### Computed shortest interatomic distance, band gap and bulk modulus of crystals with the cubic perovskite structure

Listed below are 6 crystals with the cubic perovskite structure. For each, the shortest interatomic distance, band gap and bulk modulus were obtained by calculation with PBEsol in the unnamed code.

```
crystal  shortest distance (Å)  band gap (eV)  bulk modulus (GPa)
SrVO3                    1.905            0.0                 200
RbMnF3                   2.111            1.4                  69
SrZrO3                   2.065            3.3                 165
PbTiO3                   1.960            1.6                 190
CsPbF3                   2.407            2.6                  44
CsSrF3                   2.369            6.3                  44
```

The bulk modulus and the shortest interatomic distance tend to move in opposite directions across the table.